All 9 crystals that contain platinum in the table were calculated in UPET with PET-OMAD-S, and the elastic constant C11 and minimum optical phonon frequency given are the resulting values.

\begin{tabular}{lrr}
\hline
crystal & C11 (GPa) & min. optical phonon at Γ (cm⁻¹) \\
\hline
LiPt2S3 (R-3m) & 102.1 & 74.7 \\
CdPt2 (cubic Laves) & 219.6 & -56.5 \\
CdPtF6 (R-3) & 41.3 & 110.1 \\
Pt6GeSb (I4mm) & 238.9 & 41.5 \\
SrPt2Si (P6\_222) & 176.7 & 37.9 \\
YPtAs (half-Heusler) & 157.0 & 120.4 \\
CdPt2Sn (P-6m2) & 136.4 & 102.6 \\
InPt2 (cubic Laves) & 185.3 & -88.9 \\
Cu2AgPt (P4/mmm) & 284.2 & -27.2 \\
\hline
\end{tabular}

Broadly speaking, crystals whose elastic constant C11 is higher mostly have a lower minimum optical phonon frequency. This does not hold for Pt6GeSb and InPt2. The elastic constant C11 of Pt6GeSb is higher (238.9 GPa against 185.3 GPa), but its minimum optical phonon frequency of 41.5 cm⁻¹ is higher than the −88.9 cm⁻¹ of InPt2. Of all the entries, YPtAs comes out with the highest minimum optical phonon frequency (120.4 cm⁻¹) and InPt2 with the lowest minimum optical phonon frequency (−88.9 cm⁻¹).

Negative values in the phonon table stand for imaginary frequencies, which means the structure is not stable in this form.